For 8 crystals with the zinc-blende structure, the band gaps were computed with HSE06 using PySCF, and the results are given in the table. Before these calculations, all structures had been relaxed using r2SCAN. No calculation is involved in the mean atomic mass, which is obtained from the formula of each crystal.

```
crystal  mean atomic mass (u)  band gap (eV)
HgSe                    139.8           0.00
HgTe                    164.1           0.00
HgS                     116.3           0.00
GaAs                     72.3           1.13
InP                      72.9           1.23
ZnSe                     72.2           2.10
CuI                      95.2           2.20
AlAs                     51.0           2.22
```

A similar mean atomic mass, 72.3 u for GaAs and 72.2 u for ZnSe, does not imply a similar band gap here, since the values are 1.13 eV and 2.10 eV. As a rule, though with some exceptions, the band gap is smaller for crystals whose mean atomic mass is higher. Compared with GaAs, CuI has a higher mean atomic mass (95.2 u versus 72.3 u) but a larger band gap (2.20 eV versus 1.13 eV), contrary to the general pattern. Separating the 3 crystals that contain mercury from the rest gives mean band gap values of 0.00 eV and 1.78 eV respectively.